### Table of density, maximum zone-centre phonon frequency without LO shift, mean nearest-neighbour distance and minimum optical phonon frequency for crystals that contain zinc

Calculations with MACE-MPA-0 in MACE 0.3.16 gave the density, maximum zone-centre phonon frequency without LO shift, mean nearest-neighbour distance and minimum optical phonon frequency of 14 crystals that contain zinc. The table shows the results.

```
crystal     structure  density (g/cm³)  max. phonon at Γ, no LO shift (cm⁻¹)  mean nearest-neighbour distance (Å)  min. optical phonon at Γ (cm⁻¹)
Sc2ZnGeO6      P4/mmm            4.984                                807.50                               1.9895                             -292
VZn4AlO8         P2/m            5.214                                696.87                               1.9176                             -200
MnZnSe2         P-6m2            4.873                                204.06                               2.5427                             -101
ZnCdO2         P4/mmm            7.223                                452.39                               2.2876                              -99
MgZn2Te3       P6_3mc            4.723                                258.55                               2.7136                               22
Ca2MgZn2O5        R3m            3.565                                571.19                               2.0507                               32
TiZnCu2Te4       Aem2            5.459                                245.34                               2.6033                               34
ZnTe         wurtzite            5.355                                166.75                               2.6885                               42
Zn3AlInPt3       Amm2           12.239                                319.40                               2.6132                               42
ZnCo3Au3Pd       P4mm           13.321                                201.50                               2.6933                               45
CdZnS2           P3m1            4.340                                303.77                               2.4205                               54
Zn2SeS           P3m1            4.561                                276.23                               2.3952                               63
Zn3CuO4            Pm            5.461                                496.11                               1.9855                               73
Zn2GaIn3O8       R-3m            6.325                                578.87                               2.0695                               76
```

The mean nearest-neighbour distance tends to fall as the maximum zone-centre phonon frequency without LO shift rises. When the maximum zone-centre phonon frequency without LO shift is higher, the mean nearest-neighbour distance is mostly smaller. An exception is MgZn2Te3. Its maximum zone-centre phonon frequency without LO shift of 258.55 cm⁻¹ is higher than the 204.06 cm⁻¹ of MnZnSe2. Its mean nearest-neighbour distance of 2.7136 Å is larger than the 2.5427 Å of MnZnSe2.

Zn3AlInPt3 and Zn2SeS are another exception. Zn3AlInPt3 has the higher maximum zone-centre phonon frequency without LO shift, with 319.40 cm⁻¹ against 276.23 cm⁻¹. Yet its mean nearest-neighbour distance is larger than that of Zn2SeS, with 2.6132 Å against 2.3952 Å. The mean nearest-neighbour distance is largest for MgZn2Te3, at 2.7136 Å. It is smallest for VZn4AlO8, at 1.9176 Å. Imaginary phonon frequencies appear in the table with a minus sign. Their presence means this form of the structure is not stable.